This entry collects minimum direct gap and effective hole mass of 6 crystals that contain oxygen. We calculated everything with HLE17, using VASP. The crystal structures were relaxed beforehand with r2SCAN. For the mean atomic mass, the formula is all we need, so it isn't a result of the calculations.

| crystal | structure | mean atomic mass (u) | minimum direct gap (eV) | hole mass (mₑ) |
|---|---|---|---|---|
| AgAu3Bi4O8 | Imm2 | 103.92 | 2.50 | 1.90 |
| ScAlSb2O6 | R3m | 41.15 | 4.11 | 1.83 |
| Ba6GeO8 | Fm-3m | 68.31 | 2.20 | 1.40 |
| Sr6GeO8 | Fm-3m | 48.42 | 3.12 | 1.52 |
| AgBO2 | I-42d | 37.67 | 3.07 | 2.35 |
| NbBiO4 | Cmc2_1 | 60.98 | 2.86 | 1.70 |

The minimum direct gap of ScAlSb2O6 is largest in the table at 4.11 eV, while that of Ba6GeO8 is smallest at 2.20 eV. Roughly speaking, minimum direct gap runs against mean atomic mass: a higher mean atomic mass mostly goes with a smaller minimum direct gap. Not every pair follows it. For AgAu3Bi4O8 the mean atomic mass is 103.92 u and for Ba6GeO8 it is 68.31 u, but the minimum direct gap of AgAu3Bi4O8 (2.50 eV) is larger than that of Ba6GeO8 (2.20 eV).